# Films with (11-20) faces: ionisation energy, electron affinity and band gap

For 10 films with (11-20) faces I computed the ionisation energy, electron affinity and band gap with PBE in VASP 6.6.1, and the results are collected in the table below. The crystal structures were relaxed beforehand with LDA.

<table>
<tr><th>crystal</th><th>crystal structure</th><th>film</th><th>ionisation energy (eV)</th><th>electron affinity (eV)</th><th>band gap (eV)</th></tr>
<tr><td>YScAlN3(11-20)</td><td>P3m1</td><td>6.3 Å</td><td>3.3</td><td>1.916</td><td>1.4</td></tr>
<tr><td>AlBAs2(11-20)</td><td>R3m</td><td>16.4 Å</td><td>4.6</td><td>4.397</td><td>0.2</td></tr>
<tr><td>Pb2TeSe(11-20)</td><td>R-3m</td><td>4.4 Å</td><td>4.6</td><td>3.377</td><td>1.3</td></tr>
<tr><td>MgSnTeS(11-20)</td><td>R3m</td><td>6.1 Å</td><td>4.8</td><td>3.367</td><td>1.4</td></tr>
<tr><td>NaAlSeS(11-20)</td><td>R3m</td><td>12.6 Å</td><td>4.9</td><td>2.848</td><td>2.0</td></tr>
<tr><td>Al2InSb3(11-20)</td><td>P3m1</td><td>4.4 Å</td><td>5.0</td><td>3.672</td><td>1.3</td></tr>
<tr><td>Al2CO(11-20)</td><td>P-6m2</td><td>8.6 Å</td><td>5.1</td><td>2.711</td><td>2.4</td></tr>
<tr><td>AlGaSbAs(11-20)</td><td>P3m1</td><td>4.1 Å</td><td>5.3</td><td>3.728</td><td>1.6</td></tr>
<tr><td>CdHgSeS(11-20)</td><td>P3m1</td><td>8.4 Å</td><td>5.7</td><td>4.334</td><td>1.3</td></tr>
<tr><td>NaCNO(11-20)</td><td>R3m</td><td>5.2 Å</td><td>5.9</td><td>1.495</td><td>4.4</td></tr>
</table>

Looking at the band gap, the extremes are NaCNO(11-20) at 4.4 eV and AlBAs2(11-20) at 0.2 eV. Crystals with a larger band gap tend to have a smaller electron affinity, though the trend is not strict. This does not hold for NaAlSeS(11-20) and YScAlN3(11-20): the band gap of NaAlSeS(11-20) is larger (2.0 eV compared with 1.4 eV), but its electron affinity is larger, 2.848 eV against 1.916 eV. AlGaSbAs(11-20) versus Pb2TeSe(11-20) breaks the pattern too. Although AlGaSbAs(11-20) is the one with the larger band gap (1.6 eV, where Pb2TeSe(11-20) has 1.3 eV), its electron affinity is larger, with 3.728 eV for AlGaSbAs(11-20) compared with 3.377 eV for Pb2TeSe(11-20).